Maximum atomic spin moments of crystals of three elements

We calculate the maximum atomic spin moments of 11 crystals of three elements. We use PBEsol and run the calculations in GPAW. The table below shows the results. The crystal structures come from an earlier relaxation with PBE. The mean atomic mass is not a calculated result. It follows from the formula alone.

| crystal | structure | max. spin moment of an atom (μB) | mean atomic mass (u) |
|---|---|---|---|
| Li2CoCl4 | Cmmm | 2.4 | 30.66 |
| Mn2SeS | C222 | 3.9 | 55.23 |
| LaMnCo | Imma | 2.7 | 84.26 |
| FePO4 | P3_121 | 3.9 | 25.14 |
| MnAg7As4 | P-42m | 3.1 | 92.48 |
| MnSnO3 | R3c | 4.3 | 44.33 |
| LaTiO3 | P3m1 | 0.8 | 46.95 |
| CeCu2Ge2 | I4/mmm | 0.6 | 82.49 |
| Zn2CrFe | P4/mmm | 2.9 | 59.65 |
| Fe5Pd3Pt2 | R-3m | 3.1 | 98.86 |
| Ti2GaFe3 | P6_3/mmc | 1.6 | 55.50 |

The maximum atomic spin moment ranges from 0.6 μB for CeCu2Ge2 to 4.3 μB for MnSnO3. Compare the mean atomic mass with the maximum atomic spin moment. No clear trend links them in this set. A similar mean atomic mass does not mean a similar maximum atomic spin moment. Mn2SeS has 55.23 u and Ti2GaFe3 has 55.50 u, but the maximum atomic spin moment is 3.9 μB for Mn2SeS and 1.6 μB for Ti2GaFe3.